## Comparing gallium-doped crystals by substitution energy and distance to the site's neighbours

Here we look at 8 gallium-doped crystals. For each one, the table gives the substitution energy and distance to the site's neighbours as calculated with MACE-MPA-0 using MACE 0.3.16.

```
crystal    crystal structure                      defect  substitution energy (eV)  mean distance to neighbours (Å)
SiO2                      P1  Ga-doped, cell of 24 atoms                      4.56                            1.837
SiGeO4                  Cmmm  Ga-doped, cell of 24 atoms                      3.52                            1.953
KMgF3       cubic perovskite  Ga-doped, cell of 40 atoms                      4.37                            1.962
CoNiSi2               Pmc2_1  Ga-doped, cell of 32 atoms                      0.79                            2.478
MgZnSe2                P-4m2  Ga-doped, cell of 32 atoms                      1.69                            2.496
InSb             zinc blende  Ga-doped, cell of 32 atoms                     -0.07                            2.711
HgPt3             Cu3Au type  Ga-doped, cell of 32 atoms                     -1.99                            2.799
CuAg11Sn4               Fmm2  Ga-doped, cell of 32 atoms                      0.04                            2.939
```

As a general pattern, the substitution energy tends to be lower where the distance to the site's neighbours is larger. Some crystals may not follow it. Not every pair follows it. Compare Ga-doped KMgF3 and Ga-doped SiGeO4: the distance to the site's neighbours of Ga-doped KMgF3 is 1.962 Å, that of Ga-doped SiGeO4 is 1.953 Å, but for the substitution energy we find 4.37 eV for Ga-doped KMgF3 and 3.52 eV for Ga-doped SiGeO4, so the substitution energy of Ga-doped KMgF3 is higher. Among these crystals, Ga-doped SiO2 has the highest substitution energy (4.56 eV). The lowest value, -1.99 eV, is found for Ga-doped HgPt3.

Keep in mind that the defects are neutral and that their energies are given for exchange of atoms with the pure elements.